## The density and mean nearest-neighbour distance of crystals that contain osmium

We calculated the density and mean nearest-neighbour distance of 11 crystals that contain osmium. The calculations used optB88-vdW and were run in CP2K. Unlike the other columns, the mean atomic mass was not calculated. It is taken from the formula.

| crystal | structure | density (g/cm³) | mean nearest-neighbour distance (Å) | mean atomic mass (u) |
|---|---|---|---|---|
| OsO3 | ReO3 type | 7.5 | 1.875 | 60 |
| OsS2 | rutile | 7.9 | 2.338 | 85 |
| OsSe2 | rutile | 9.1 | 2.479 | 116 |
| OsSbS | P2_1/c | 9.8 | 2.456 | 115 |
| YOs2Si2 | I4/mmm | 10.4 | 2.557 | 105 |
| OsO2 | rutile | 11.4 | 1.959 | 74 |
| Ti3RuOs2 | P-3m1 | 11.7 | 2.675 | 104 |
| LuOs2Si2 | I4/mmm | 12.3 | 2.545 | 122 |
| TiOs | CsCl type | 13.3 | 2.679 | 119 |
| OsSi | CsCl type | 13.9 | 2.568 | 109 |
| YOs2 | P6_3/mmc | 14.4 | 2.779 | 156 |

- The mean nearest-neighbour distance ranges from 1.875 Å for OsO3 to 2.779 Å for YOs2.
- The density and the mean nearest-neighbour distance tend to rise together. A higher density usually comes with a larger mean nearest-neighbour distance.
- An exception to the trend: OsO2 has a higher density than OsSe2 (11.4 g/cm³ against 9.1 g/cm³), but a smaller mean nearest-neighbour distance (1.959 Å against 2.479 Å).
- Only one element differs along OsO2 1.959 Å, OsS2 2.338 Å, OsSe2 2.479 Å, each time one row further down the group. Each step raises the mean nearest-neighbour distance.